Calculations with PBEsol in VASP gave the volume per atom and minimum direct gap of 10 crystals that contain aluminium shown in the table. Mean atomic mass is derived from the formula, not from the calculations.

\begin{tabular}{lrrr}
\hline
crystal & volume per atom (Å³) & mean atomic mass (u) & minimum direct gap (eV) \\
\hline
AlGa4Sb5 (I-4m2) & 28.74 & 91 & 0.216 \\
AlGaSbAs (I2\_12\_12\_1) & 25.70 & 73 & 0.696 \\
Al3GaIn3P7 (R3m) & 22.45 & 51 & 0.929 \\
Al3GaAsP3 (Pmm2) & 20.97 & 40 & 1.399 \\
YScAl2O6 (P2\_1/c) & 11.31 & 28 & 3.251 \\
MgAlGaO4 (R3m) & 10.34 & 26 & 2.928 \\
LuYAl2O6 (I-42m) & 9.82 & 41 & 3.747 \\
Sc3Al4GaO12 (R3) & 9.62 & 25 & 4.587 \\
LaAlH6 (R-3m) & 9.33 & 21 & 2.905 \\
Al5B3N8 (Cm) & 8.67 & 17 & 4.173 \\
\hline
\end{tabular}

Of all entries, Sc3Al4GaO12 has the largest minimum direct gap, at 4.587 eV, and AlGa4Sb5 the smallest, at 0.216 eV. A larger volume per atom mostly goes with a smaller minimum direct gap. YScAl2O6 departs from the tendency relative to LaAlH6: volume per atom 11.31 Å³ against 9.33 Å³, minimum direct gap 3.251 eV against 2.905 eV. Its minimum direct gap is thus larger although its volume per atom is larger. Crystals that contain oxygen (4 entries) have a mean minimum direct gap of 3.628 eV, the others one of 1.720 eV. Calculations like these do not establish that every listed crystal can be made. Some are known only on paper.